The following table contains the density, mean nearest-neighbour distance, maximum atomic spin moment and degree of spin polarisation near the Fermi level of 9 crystals of space group Cmmm. All values are calculated, using WC in SIESTA 5.4.2.

| crystal | density (g/cm³) | mean nearest-neighbour distance (Å) | max. spin moment of an atom (μB) | degree of spin polarisation (%) |
|---|---|---|---|---|
| NbRuO4 | 6.424 | 2.001 | 0.135 | 9.9 |
| CoMoSi4 | 5.763 | 2.534 | 0.611 | 1.2 |
| TiVO4 | 4.478 | 1.922 | 0.910 | 99.5 |
| VWO4 | 7.882 | 1.945 | 1.468 | 33.8 |
| NbVO4 | 5.314 | 1.974 | 1.482 | 83.0 |
| FeCo3 | 9.018 | 2.472 | 2.505 | 64.2 |
| Mn3Zn4Cu | 8.057 | 2.579 | 2.945 | 48.8 |
| Mn3Zn4Ni | 8.053 | 2.568 | 3.090 | 48.4 |
| Mn3Zn4Ag | 8.220 | 2.612 | 3.162 | 52.4 |

There is a general tendency for the mean nearest-neighbour distance to be larger in crystals whose density is higher. Comparing VWO4 with CoMoSi4 gives a counterexample. The density is higher for VWO4 (7.882 g/cm³ against 5.763 g/cm³), while the mean nearest-neighbour distance is smaller (1.945 Å against 2.534 Å). Of the crystals in the table, Mn3Zn4Ag has the largest mean nearest-neighbour distance (2.612 Å) and TiVO4 the smallest (1.922 Å).